Minimum direct gap, electron affinity and ionisation energy of films that contain selenium

With PBE+D3(BJ) in CP2K, the minimum direct gap, electron affinity and ionisation energy were calculated for 8 films that contain selenium. The results are listed in the table. Before these calculations, the structures had been relaxed with PBEsol.

| crystal | crystal structure | film | minimum direct gap (eV) | electron affinity (eV) | ionisation energy (eV) |
|---|---|---|---|---|---|
| Zn3TeSeS(11-20) | P3m1 | 8.1 Å | 2.0 | 3.4 | 5.4 |
| Hg5Te4Se(010) | Cm | 4.6 Å | 1.5 | 3.3 | 4.8 |
| Cd2HgSeS2(11-20) | P3m1 | 6.3 Å | 1.4 | 4.2 | 5.6 |
| Bi2SeO2(101) | I4/mmm | 11.1 Å | 1.4 | 3.3 | 4.6 |
| InCuSe2(11-20) | P3m1 | 4.1 Å | 1.0 | 4.0 | 5.0 |
| ZnSe2(110) | Pa-3 | 8.8 Å | 1.0 | 4.3 | 5.2 |
| Hg2SeS(11-20) | P3m1 | 8.5 Å | 0.9 | 4.6 | 5.5 |
| AlCuSe2(110) | I-42d | 5.9 Å | 0.9 | 4.8 | 5.5 |

When the crystals are compared, a larger minimum direct gap is usually matched by a smaller electron affinity. One exception is Zn3TeSeS(11-20) compared with Bi2SeO2(101): Zn3TeSeS(11-20) has the larger minimum direct gap of the two (2.0 eV against 1.4 eV), yet its electron affinity is larger (3.4 eV against 3.3 eV).